# Crystals of space group I4/mmm compared by Fermi velocity and lattice parameter a

For 10 crystals of space group I4/mmm we tabulate the Fermi velocity and lattice parameter a. These are computed results, obtained with LAK using VASP 6.6.1. The mean atomic mass in the table is not a calculated result. It follows directly from the chemical formula.

\begin{tabular}{lrrr}
\hline
crystal & mean Fermi velocity (×10⁵ m/s) & a (Å) & mean atomic mass (u) \\
\hline
Pt2Si & 11.196 & 3.979 & 139.41 \\
Pt2Sn & 10.641 & 4.044 & 169.62 \\
NbGe2 & 7.427 & 3.431 & 79.39 \\
HfAl3 & 7.185 & 3.945 & 64.86 \\
VSi2 & 5.517 & 3.133 & 35.70 \\
Hf2Ag & 5.480 & 3.246 & 154.95 \\
TaAl3 & 3.522 & 3.856 & 65.47 \\
VNi3 & 2.821 & 3.541 & 56.76 \\
VAl3 & 2.271 & 3.761 & 32.97 \\
KO2 & 1.299 & 3.834 & 23.70 \\
\hline
\end{tabular}

The Fermi velocity and the mean atomic mass tend to rise together: a higher Fermi velocity mostly goes with a higher mean atomic mass. Compare NbGe2 with Hf2Ag. The Fermi velocity is 7.427 ×10⁵ m/s for NbGe2 and 5.480 ×10⁵ m/s for Hf2Ag, so NbGe2 has the higher Fermi velocity, but its mean atomic mass is lower: 79.39 u against 154.95 u. The mean Fermi velocity is 3.536 ×10⁵ m/s among the 3 crystals that contain vanadium and 6.679 ×10⁵ m/s among those that do not.